# Volume per atom, band gap and density across crystals of space group P-4m2 that contain nitrogen

The table lists 9 crystals of space group P-4m2 that contain nitrogen with their volume per atom, band gap and density. All values come from PBE calculations run in CP2K 2026.2.

| crystal | volume per atom (Å³) | band gap (eV) | density (g/cm³) |
|---|---|---|---|
| ScInN2 | 15.425 | 1.20 | 5.1 |
| ScAlN2 | 12.527 | 2.16 | 3.3 |
| Ba2Hf2N3Cl3 | 21.381 | 0.34 | 6.1 |
| ScGaN2 | 13.253 | 1.81 | 4.5 |
| In2PN | 21.066 | 0.00 | 5.4 |
| Ga2PN | 16.103 | 0.00 | 4.8 |
| AlBN2 | 8.193 | 3.05 | 3.3 |
| Al2PN | 15.095 | 0.00 | 2.7 |
| NaCuSnN2 | 16.344 | 0.00 | 4.7 |

- Ba2Hf2N3Cl3 has the largest volume per atom here, 21.381 Å³. AlBN2 has the smallest, 8.193 Å³.
- Now compare the density with the volume per atom. Crystals whose density is higher mostly have a larger volume per atom too. This is a tendency, not a strict rule.
- Not every pair follows this. For ScInN2, the density is 5.1 g/cm³, above the 4.7 g/cm³ of NaCuSnN2. But the volume per atom of ScInN2 is 15.425 Å³, which is smaller than the 16.344 Å³ of NaCuSnN2.
- The density follows from two numbers. One is the mean atomic mass, in u. The other is the volume per atom, in Å³. Their ratio times 1.6605 gives g/cm³.